### Data memo: degree of spin polarisation near the Fermi level and net spin moment per atom of crystals that contain iron

The table lists the degree of spin polarisation near the Fermi level and net spin moment per atom of 11 crystals that contain iron, calculated with OFR2 in VASP 6.6.1. Before these calculations, all structures had been relaxed with r2SCAN.

```
crystal,degree of spin polarisation (%),net moment per atom (μB)
Fe7Co (Fm-3m),75,2.51
BaYFe2O5 (P4/mmm),70,0.90
FeCo4Ni4 (I4/mmm),69,1.32
MnFe7 (Fm-3m),67,2.76
Ba2Fe2Se2OF2 (I4/mmm),62,0.89
Ba2Fe2H2Se2O (I4/mmm),59,0.88
FeNi3 (Cu3Au type),59,1.23
SrYFe2O5 (P4/mmm),55,0.85
TaFePb2O6 (P4/mmm),52,0.43
CaYFe2O5 (P4/mmm),47,0.83
TlFeAg2S4 (I-4),1,0.57
```

Fe7Co has the highest degree of spin polarisation near the Fermi level in the table, 75 %, and TlFeAg2S4 the lowest, 1 %. Crystals with a higher degree of spin polarisation near the Fermi level mostly have a larger net spin moment per atom as well.

Compare BaYFe2O5 and MnFe7. The degree of spin polarisation near the Fermi level is 70 % for BaYFe2O5 and 67 % for MnFe7, and the net spin moment per atom is 0.90 μB for BaYFe2O5 and 2.76 μB for MnFe7. The crystal with the higher degree of spin polarisation near the Fermi level thus has the smaller net spin moment per atom, against the tendency. The degree of spin polarisation near the Fermi level increases steadily down the group in the series CaYFe2O5 47 %, SrYFe2O5 55 %, BaYFe2O5 70 %.